Calculated band gaps of crystals that contain calcium

The data set covers 13 crystals that contain calcium. Their band gaps are computed values, from PBE0@PBE calculations run in GPAW. The crystal structures had been relaxed beforehand with PBEsol, not with the method used for these calculations. The column giving mean atomic mass is obtained from each formula and is not an outcome of the calculations.

```
crystal    structure  mean atomic mass (u)  band gap (eV)
Ca3In2P4        Pnnm                 52.64           2.14
BaCaF4          R-3m                 42.23           9.39
Ca3In2As4       Pnnm                 72.17           1.44
Ca2ZrGeO6       Amm2                 34.00           5.37
CaPbC2O6         R-3                 36.73           6.48
Ca3P2O8         R-3m                 23.86           8.36
KCaNbPbO6      F-43m                 47.53           4.25
CaTe       rock salt                 83.84           2.99
KCaHfNbO6      F-43m                 44.66           5.10
CaMoO4        I4_1/a                 33.34           5.94
Na3CaYS4       P-43m                 36.24           4.82
BaCaZr2O6       Amm2                 45.59           6.00
Ca3SbN         Pm-3m                 51.20           1.98
```

Of the crystals listed, Ca3In2As4 has the smallest band gap (1.44 eV) and BaCaF4 the largest (9.39 eV). Sorting the table by band gap shows that the mean atomic mass is mostly lower where the band gap is larger, though not in every case. BaCaF4 and CaMoO4 go against this tendency. The band gap of BaCaF4 is larger (9.39 eV compared with 5.94 eV), but its mean atomic mass, at 42.23 u, is higher than the 33.34 u of CaMoO4. The same holds for BaCaZr2O6 compared with Na3CaYS4: although the band gap of BaCaZr2O6 (6.00 eV) is larger than that of Na3CaYS4 (4.82 eV), the mean atomic mass of BaCaZr2O6 is higher, at 45.59 u against 36.24 u.